Using the unnamed code with PBE, outward shift of the neighbours and defect formation energy were calculated for 7 point defects in crystals that contain indium. The table gives the results.

| crystal | crystal structure | defect | mean outward shift of neighbours (Å) | defect formation energy (eV) |
|---|---|---|---|---|
| In4SbAsP2 | Amm2 | In-on-Sb antisite, cell of 32 atoms | 0.009 | 1.31 |
| AlGa3In2N6 | P3m1 | Al-on-In antisite (site 2 of 2), cell of 36 atoms | -0.213 | -3.43 |
| GaInN2 | Cm | N vacancy (site 6 of 6), cell of 35 atoms | -0.018 | 1.73 |
| GaInTe2 | P4/mmm | Ga-on-Te antisite (next to 4 Ga and 2 In), cell of 32 atoms | -0.194 | 0.88 |
| ScNbInC | P6_3mc | Nb-on-In antisite, cell of 32 atoms | -0.016 | 1.88 |
| ScInN2 | R-3m | Sc vacancy, cell of 31 atoms | 0.141 | 8.87 |
| GaInSb2 | P-4m2 | Ga-on-Sb antisite, cell of 32 atoms | -0.167 | 1.12 |

The outward shift of the neighbours mostly follows the defect formation energy: the higher the one, the larger the other, with some exceptions. Not every pair fits. The N vacancy in GaInN2 has 1.73 eV for the defect formation energy and the In-on-Sb antisite in In4SbAsP2 has 1.31 eV, but the outward shift of the neighbours of the N vacancy in GaInN2 (-0.018 Å) is smaller than that of the In-on-Sb antisite in In4SbAsP2 (0.009 Å). At 0.141 Å, the outward shift of the neighbours of the Sc vacancy in ScInN2 is the largest in the set, while the Al-on-In antisite in AlGa3In2N6 sits at the bottom with -0.213 Å. Averaged over the 4 crystals that contain gallium, the outward shift of the neighbours is -0.148 Å, against 0.045 Å for the rest. For these neutral defects, energies are taken with atoms exchanged with the pure elements.